The table below gives the elastic constant C11, elastic constant C44 and longitudinal speed of sound of 19 crystals of two elements. All values were calculated with GFN1-xTB in tblite.

```
crystal,structure,C11 (GPa),C44 (GPa),longitudinal speed of sound (km/s)
BN,wurtzite,905.13,309,15.792
SiC3,P-4m2,602.41,278,13.713
Ir7Sb,Fm-3m,362.89,148,4.265
GeC,P3m1,317.65,94,7.343
Nb7Au,Im-3m,152.59,83,4.361
Nb7V,I4/mmm,187.42,56,4.644
Si7Sn,I-42m,125.56,51,7.002
Ge4C,I-4m2,163.18,45,5.354
Nb5S4,I4/m,95.12,44,4.099
Ge7C,P-43m,125.34,41,5.107
Si3Sn,P-4m2,128.38,38,5.960
AlAs,zinc blende,89.19,38,5.151
Si2Sn,I4_1/amd,123.91,37,5.539
Si2Sn,I-4m2,118.79,35,5.435
Si2Sn,P3m1,107.93,25,5.284
Ge15Pb,P3m1,101.63,25,4.355
TiS2,Fd-3m,47.14,24,4.089
GeSn,wurtzite,99.28,19,4.154
SiSn4,R-3m,69.73,10,3.567
```

The highest longitudinal speed of sound in the table belongs to BN, at 15.792 km/s. The lowest belongs to SiSn4, at 3.567 km/s. On the whole, a higher longitudinal speed of sound goes together with a higher elastic constant C11 in this table. The tendency does not hold for Si2Sn (I4_1/amd) and Ir7Sb. With 5.539 km/s against 4.265 km/s, Si2Sn (I4_1/amd) has the higher longitudinal speed of sound, but with 123.91 GPa against 362.89 GPa, its elastic constant C11 is lower.